The Poisson's ratio and Debye temperature of 8 crystals that contain indium are shown below. They were computed with VASP at the AM05 level. The column for mean atomic mass is taken from the formula of each crystal. It is not a calculated result.

| crystal | Poisson's ratio | mean atomic mass (u) | elastic Debye temperature (K) |
|---|---|---|---|
| InAu2 (I4/mmm) | 0.42 | 170 | 142 |
| In4Sb3P (P-43m) | 0.28 | 107 | 214 |
| InAlN2 (P-4m2) | 0.29 | 42 | 538 |
| ScIn3 (Cu3Au type) | 0.31 | 97 | 233 |
| GaInCu2O4 (P-3m1) | 0.36 | 47 | 381 |
| InIr3 (Cu3Au type) | 0.34 | 173 | 308 |
| In3Sb2P (Imm2) | 0.28 | 103 | 221 |
| InN (zinc blende) | 0.32 | 64 | 374 |

Most crystals with a higher Debye temperature show a lower mean atomic mass. Compare InIr3 and In4Sb3P. The Debye temperature is 308 K for InIr3 and 214 K for In4Sb3P. The mean atomic mass is 173 u for InIr3 and 107 u for In4Sb3P. So InIr3 has the higher Debye temperature but the higher mean atomic mass.